The 9 crystals with the rutile structure in the table below were calculated with PBE in the unnamed plane-wave code, and for each we give the lattice parameter a and density.

```
crystal	a (Å)	density (g/cm³)
SiO2	4.24	4.13
SnS2	6.20	4.15
TiO2	4.64	4.15
VO2	4.58	4.62
SnSe2	6.56	5.30
SnO2	4.83	6.63
RuO2	4.52	6.92
PbO2	5.08	8.93
IrO2	4.53	11.41
```

The lattice parameter a and the density do not appear to be related in any systematic way here. RuO2 and IrO2 have almost the same lattice parameter a (4.52 Å and 4.53 Å) but a clearly different density: 6.92 g/cm³ against 11.41 g/cm³. Calculations with PBE usually give slightly larger volumes than measurements, so the densities come out slightly too low.